Below are the ionisation energy, minimum direct gap and electron affinity of 9 films that contain bromine, as calculated using HSE06@PBE in GPAW. All structures were first relaxed at the PBEsol level.

| crystal | crystal structure | film | ionisation energy (eV) | minimum direct gap (eV) | electron affinity (eV) |
|---|---|---|---|---|---|
| AgBi2S3Br(010) | P2_1/m | 4.0 Å | 6.0 | 2.4 | 3.667 |
| CsBr(110) | CsCl type | 15.0 Å | 6.1 | 5.1 | 0.989 |
| CsRbSiI5Br(010) | Imm2 | 7.9 Å | 6.2 | 1.5 | 4.743 |
| TlBr(110) | rock salt | 4.6 Å | 6.3 | 4.3 | 2.072 |
| CsKBr2(11-20) | P-3m1 | 9.4 Å | 6.6 | 5.2 | 1.453 |
| Cs2SnBr6(111) | Fm-3m | 12.5 Å | 7.1 | 2.6 | 4.459 |
| NaBr(001) | rock salt | 5.9 Å | 7.4 | 5.5 | 1.871 |
| LiBr(001) | rock salt | 8.1 Å | 7.4 | 6.1 | 1.358 |
| CsSrBr3(100) | Pnma | 8.4 Å | 7.4 | 5.4 | 2.037 |

The data suggest that the minimum direct gap is generally larger for crystals with a higher ionisation energy. Compare Cs2SnBr6(111) with CsBr(110): ionisation energy 7.1 eV against 6.1 eV, minimum direct gap 2.6 eV against 5.1 eV. Here the higher ionisation energy comes with a smaller minimum direct gap, contrary to the tendency. Of the crystals listed, LiBr(001) has the largest minimum direct gap (6.1 eV) and CsRbSiI5Br(010) the smallest (1.5 eV).